# Computed band gap and maximum zone-centre phonon frequency without LO shift for a set of crystals of space group R3m that contain carbon

For 17 crystals of space group R3m that contain carbon, the band gap and maximum zone-centre phonon frequency without LO shift were calculated with PBE in VASP. The values are given below. Band gaps calculated with PBE are usually smaller than measured ones.

| crystal | band gap (eV) | max. phonon at Γ, no LO shift (cm⁻¹) |
|---|---|---|
| In2TeC | 0.0 | 476.28 |
| HgSnCO | 0.0 | 564.84 |
| Ga2CS | 0.9 | 597.74 |
| NbVPC | 0.0 | 618.38 |
| ZrMoCN | 0.0 | 618.84 |
| Ga2CO | 0.0 | 641.15 |
| Ta3C2 | 0.0 | 647.56 |
| NbSiC2 | 0.0 | 681.76 |
| NbGaC2 | 0.4 | 740.10 |
| ZrSiC2 | 1.0 | 748.69 |
| HfSiC2 | 1.3 | 764.72 |
| VTlC2 | 0.3 | 768.28 |
| VAlC2 | 0.8 | 804.52 |
| Si3SnC4 | 0.6 | 888.79 |
| BaCO3 | 4.4 | 1375.23 |
| EuCO3 | 0.4 | 1387.33 |
| CaCO3 | 4.2 | 1414.18 |

As a rule, the maximum zone-centre phonon frequency without LO shift rises with the band gap in this table. An exception is Ga2CS: its band gap is larger than that of NbSiC2 (0.9 eV against 0.0 eV), yet its maximum zone-centre phonon frequency without LO shift is lower (597.74 cm⁻¹ against 681.76 cm⁻¹).

An exception is also observed between HfSiC2 and EuCO3. With band gap values of 1.3 eV and 0.4 eV, the larger band gap belongs to HfSiC2. However, the maximum zone-centre phonon frequency without LO shift of HfSiC2 (764.72 cm⁻¹) is lower than that of EuCO3 (1387.33 cm⁻¹). CaCO3 has the highest maximum zone-centre phonon frequency without LO shift (1414.18 cm⁻¹) and In2TeC the lowest maximum zone-centre phonon frequency without LO shift (476.28 cm⁻¹).